# Computed formation energies across crystals of three elements

For 19 crystals of three elements, the formation energies were calculated with PBE+D3(BJ) using Quantum ESPRESSO, and the table gives the results. Unlike the other columns, the mean atomic mass follows directly from the formula.

```
crystal           mean atomic mass (u)  formation energy (eV/atom)
GeSn2C (Pmm2)                       81                       0.582
GaGeTe (R-3m)                       90                      -0.208
AlPTe4 (I222)                       95                       0.033
CdSnO2 (P4mm)                       66                      -1.005
MgSn5O6 (Pmm2)                      59                      -1.458
CdPbTe2 (R3m)                      144                      -0.128
Zn2NCl (R3m)                        45                      -0.315
Be4I5Br3 (P1)                       76                      -0.942
Ga2TeSe (P-6m2)                     87                      -0.404
ZnHg2S3 (C2)                        94                      -0.393
MgCuO2 (P-6m2)                      30                      -1.298
HgSiF6 (P4/mmm)                     43                      -2.043
Bi2Te2Se (R-3m)                    150                      -0.304
Sb2TeSe2 (R3m)                     106                      -0.228
CuAgCl2 (P-4m2)                     61                      -0.291
LiAsBr4 (R-3m)                      67                      -0.759
In2Cd2O5 (P-3m1)                    59                      -1.284
Bi4Sb2Te9 (C2/m)                   149                      -0.193
InBi3Te3 (R3m)                     161                      -0.096
```

The formation energy and the mean atomic mass mostly rise together across the table. The tendency fails for GeSn2C and Bi2Te2Se. Although GeSn2C has the higher formation energy, 0.582 eV/atom against -0.304 eV/atom, its mean atomic mass of 81 u is lower than the 150 u of Bi2Te2Se. A mean formation energy of -1.261 eV/atom holds for the 4 crystals that contain oxygen. The remaining ones average -0.379 eV/atom.